For 14 crystals of three elements, we calculated Poisson's ratio, Debye temperature, formation energy and shear modulus with MACE-MPA-0+D3(BJ) as implemented in MACE 0.3.16, and the results are collected below.

| crystal | structure | Poisson's ratio | elastic Debye temperature (K) | formation energy (eV/atom) | shear modulus (GPa) |
|---|---|---|---|---|---|
| Si5PbN8 | R-3m | 0.21 | 863.88 | −0.60 | 178 |
| Na4BrCl3 | I4/mmm | 0.23 | 287.43 | −1.98 | 15 |
| K2PtI4 | P4/mmm | 0.24 | 117.74 | −1.14 | 7 |
| B6As5N | P31m | 0.27 | 582.13 | −0.01 | 84 |
| Al2GeO5 | Pnma | 0.28 | 668.90 | −2.72 | 78 |
| Al4AsP3 | P-43m | 0.32 | 474.48 | −0.54 | 42 |
| ScInO3 | R32 | 0.32 | 510.19 | −2.76 | 70 |
| Al3AsP2 | P3m1 | 0.32 | 451.82 | −0.53 | 40 |
| TiSiC2 | P3m1 | 0.33 | 648.07 | −0.13 | 70 |
| SiCO4 | F-43m | 0.33 | 804.68 | −1.84 | 70 |
| LuYO3 | P3m1 | 0.34 | 379.72 | −3.81 | 57 |
| NaLiS2 | P-3m1 | 0.35 | 293.25 | −0.98 | 11 |
| HfTeO4 | Cmmm | 0.35 | 393.78 | −2.39 | 60 |
| ScBi3O6 | R3 | 0.38 | 235.04 | −1.99 | 25 |

The highest Debye temperature in the table belongs to Si5PbN8 (863.88 K), the lowest to K2PtI4 (117.74 K). If you compare crystals two at a time, the one with the higher shear modulus mostly also has the higher Debye temperature. The tendency does not hold for B6As5N compared with SiCO4. Although the shear modulus of B6As5N is higher, at 84 GPa against 70 GPa, its Debye temperature of 582.13 K is lower than the 804.68 K of SiCO4. The same thing happens with LuYO3 and Al3AsP2. Here LuYO3 has the higher shear modulus, 57 GPa against 40 GPa, yet its Debye temperature is lower: 379.72 K for LuYO3 and 451.82 K for Al3AsP2. Averaged over the 3 crystals that contain silicon, the Debye temperature is 772.21 K, compared with 399.50 K for the rest.